Crystals that contain tantalum: density, minimum direct gap and volume per atom

Here you find calculated density, minimum direct gap and volume per atom for 12 crystals that contain tantalum. The method is PBEsol+U, and the program is SIESTA. Note the difference: the mean atomic mass is not computed. It is fixed by the formula.

| crystal | structure | density (g/cm³) | mean atomic mass (u) | minimum direct gap (eV) | volume per atom (Å³) |
|---|---|---|---|---|---|
| Ta2O5 | C2/c | 8.83 | 63 | 3.25 | 11.9 |
| Ta3VO10 | Pm | 6.76 | 54 | 1.69 | 13.2 |
| TaVO5 | I4mm | 4.36 | 45 | 0.20 | 17.0 |
| Rb3TaO8 | I-42m | 4.76 | 47 | 3.26 | 16.4 |
| TaVO5 | P2_1/m | 5.76 | 45 | 1.86 | 12.8 |
| TaSbO5 | P2/m | 7.26 | 55 | 0.98 | 12.5 |
| TaNbO5 | Pmm2 | 6.08 | 51 | 2.39 | 13.8 |
| Ta2MoO8 | Cmm2 | 6.41 | 53 | 1.45 | 13.8 |
| TaVO5 | P2/m | 6.61 | 45 | 0.84 | 11.2 |
| TaNbO5 | I4mm | 4.46 | 51 | 1.14 | 18.8 |
| TaSbO5 | I4mm | 4.83 | 55 | 1.64 | 18.8 |
| TaVO5 | Pmm2 | 5.75 | 45 | 1.50 | 12.9 |

Crystals with a larger volume per atom tend to have a lower density. Not all crystals follow it. Ta2MoO8 has a larger volume per atom than TaVO5 (Pmm2), 13.8 Å³ versus 12.9 Å³. Its density, however, is higher: 6.41 g/cm³ versus 5.75 g/cm³.

Here the volume per atom does not decide the result. Ta2MoO8 has more of it, yet it is the denser crystal. Its atoms weigh 53 u on average, those of TaVO5 (Pmm2) only 45 u. Since density is mean atomic mass over volume per atom, that is the reason. TaVO5 (I4mm) has the lowest density of all entries. Ta2O5 has the highest density.